**Minimum direct gaps of crystals that contain oxygen**

For 7 crystals that contain oxygen, the table gives minimum direct gaps. The values come from PBE+U calculations run in GPAW 26.7.0. The structures used here had earlier been relaxed with PBEsol. Mean atomic masses come straight from the formulas, not from the calculations.

```
crystal           minimum direct gap (eV)  mean atomic mass (u)
LaLuV2O8 (I-4m2)                    3.272                  45.3
CaCo2SnO6 (R32)                     1.264                  37.3
Cd2GeSnO6 (R3)                      0.835                  51.2
SrZnTeO (Cmcm)                      0.685                  74.1
AlCuW2O8 (P2)                       1.151                  48.9
TiO2 (P4_2/mnm)                     1.909                  26.6
Co2O3 (Ia-3)                        1.556                  33.2
```

As a rule, the entries with a higher mean atomic mass are those with a smaller minimum direct gap. LaLuV2O8 and Co2O3 go against this: LaLuV2O8 has the higher mean atomic mass of the two (45.3 u against 33.2 u), yet its minimum direct gap is larger, 3.272 eV against 1.556 eV. Minimum direct gap ranges from 0.685 eV for SrZnTeO up to 3.272 eV for LaLuV2O8.